# Crystals of two elements: Fermi velocity and density of states near the Fermi level

The table below lists Fermi velocity and density of states near the Fermi level for 19 crystals of two elements, all calculated at the PW91 level with SIESTA. The crystal structures used here had been relaxed beforehand with PBEsol.

| crystal | mean Fermi velocity (×10⁵ m/s) | DOS within 0.2 eV of the Fermi level (states/eV per atom) |
|---|---|---|
| CdAg (CsCl type) | 15.35 | 0.249 |
| In3Au (I4/mmm) | 12.83 | 0.446 |
| Al3Au (I4/mmm) | 12.49 | 0.343 |
| GaIn2 (Fmmm) | 12.32 | 0.379 |
| GaCu2 (I4/mmm) | 11.01 | 0.246 |
| ZrN (rock salt) | 10.57 | 0.320 |
| WMo (Cmmm) | 7.83 | 0.545 |
| MoB (Cmcm) | 5.87 | 0.442 |
| IrRu (WC type) | 5.59 | 0.871 |
| CaGa (Cmcm) | 5.43 | 0.447 |
| NiMo (R-3m) | 4.20 | 1.218 |
| MnRh (CsCl type) | 4.09 | 0.756 |
| NiPt (R-3m) | 3.38 | 1.442 |
| HfCr (WC type) | 3.29 | 0.920 |
| CoAg3 (Pmm2) | 2.64 | 0.954 |
| MnNi3 (Cu3Au type) | 2.51 | 0.956 |
| FeNi3 (I4/mmm) | 2.50 | 0.959 |
| AlNi3 (Cu3Au type) | 2.49 | 0.831 |
| VP (NiAs type) | 2.47 | 0.613 |

The highest density of states near the Fermi level in the table belongs to NiPt, at 1.442 states/eV per atom, and the lowest to GaCu2, at 0.246 states/eV per atom. With some exceptions, the crystals whose Fermi velocity is higher show a lower density of states near the Fermi level.

Against this trend, NiMo has a higher Fermi velocity than VP (4.20 ×10⁵ m/s and 2.47 ×10⁵ m/s), but its density of states near the Fermi level of 1.218 states/eV per atom is higher than the 0.613 states/eV per atom of VP. Another exception concerns NiPt and AlNi3. With 3.38 ×10⁵ m/s against 2.49 ×10⁵ m/s, NiPt has the higher Fermi velocity of the two, but its density of states near the Fermi level (1.442 states/eV per atom) is higher than that of AlNi3 (0.831 states/eV per atom). Taking the 5 crystals that contain nickel separately, their mean density of states near the Fermi level is 1.081 states/eV per atom, and that of the others 0.538 states/eV per atom.